In this section we look at 16 crystals that contain lanthanum, whose volume per atom and density were calculated with PBE in VASP and are given in the table below.

| crystal | structure | volume per atom (Å³) | density (g/cm³) |
|---|---|---|---|
| Li2LaAl | Heusler | 21.29 | 3.51 |
| La2Be3AsP3 | P-6m2 | 22.73 | 3.84 |
| LaAlSi | I4_1md | 22.88 | 4.69 |
| LaAl2 | I4_1/amd | 22.51 | 4.74 |
| BaLaAl2Ge2 | Pmm2 | 26.00 | 5.06 |
| LaScNb2O8 | I-4 | 12.78 | 5.39 |
| LaScNb2O8 | C2 | 12.69 | 5.43 |
| La3ScO6 | R3 | 15.98 | 5.80 |
| LaGaSe3 | R-3c | 25.03 | 5.91 |
| La2CdSe4 | I-42d | 26.90 | 6.23 |
| La3YO6 | Pm | 15.93 | 6.27 |
| La3TiAl2O9 | P-3m1 | 11.53 | 6.36 |
| LaGaGe | I-4m2 | 23.70 | 6.57 |
| La2LuAlO6 | P3m1 | 14.21 | 6.73 |
| LiLaBi2 | P4/nmm | 28.68 | 8.16 |
| LaPt2 | cubic Laves | 20.22 | 14.49 |

Setting the density beside the volume per atom, we see no recognizable trend in the values of this table. Density follows directly from two quantities, the mean atomic mass and the volume per atom: it is the first divided by the second. Taking the mass in u and the volume in Å³, we multiply by 1.6605 to obtain g/cm³. The density ranges from 3.51 g/cm³ for Li2LaAl up to 14.49 g/cm³ for LaPt2.